## Calculated minimum direct gap, surface energy and electron affinity of films with (010) faces

Here we collect calculated minimum direct gap, surface energy and electron affinity for 11 films with (010) faces. The calculations used r2SCAN and were run in GPAW.

\begin{tabular}{lrrrrr}
\hline
crystal & crystal structure & film & minimum direct gap (eV) & surface energy (J/m²) & electron affinity (eV) \\
\hline
CsCN(010) & Amm2 & 11.5 Å & 5.29 & 0.16 & 1.08 \\
AlGaInAs3(010) & Imm2 & 8.2 Å & 1.55 & 0.69 & 3.94 \\
AlGaS3(010) & Cc & 6.4 Å & 2.57 & 0.50 & 3.70 \\
ZnCd2Te2Se(010) & Imm2 & 6.6 Å & 1.51 & 0.34 & 3.89 \\
ZnHg2Te3(010) & Imm2 & 6.7 Å & 1.34 & 0.19 & 3.86 \\
Al2PN(010) & Cm & 15.6 Å & 3.01 & 1.03 & 2.94 \\
Ge2TeSe(010) & Cm & 6.1 Å & 1.04 & 0.36 & 4.30 \\
Y2Si2O7(010) & P2\_1/c & 10.8 Å & 4.78 & 1.18 & 1.90 \\
ZrHfO4(010) & Pc & 5.0 Å & 4.03 & 1.82 & 3.57 \\
CaCl2(010) & Pnnm & 16.2 Å & 5.94 & 0.31 & 2.31 \\
AlIn2SbAs2(010) & Imm2 & 6.4 Å & 0.92 & 0.64 & 4.63 \\
\hline
\end{tabular}

Looking at the minimum direct gap column, the largest value is 5.94 eV for CaCl2(010) and the smallest is 0.92 eV for AlIn2SbAs2(010). The minimum direct gap and the electron affinity tend to move in opposite directions here: a larger minimum direct gap usually comes with a smaller electron affinity. AlGaInAs3(010) and ZnHg2Te3(010) go against this trend. AlGaInAs3(010) has the larger minimum direct gap of the two (1.55 eV against 1.34 eV), yet its electron affinity (3.94 eV) is larger than that of ZnHg2Te3(010) (3.86 eV). The mean minimum direct gap is 1.30 eV for the 3 crystals that contain tellurium and 3.51 eV for all others.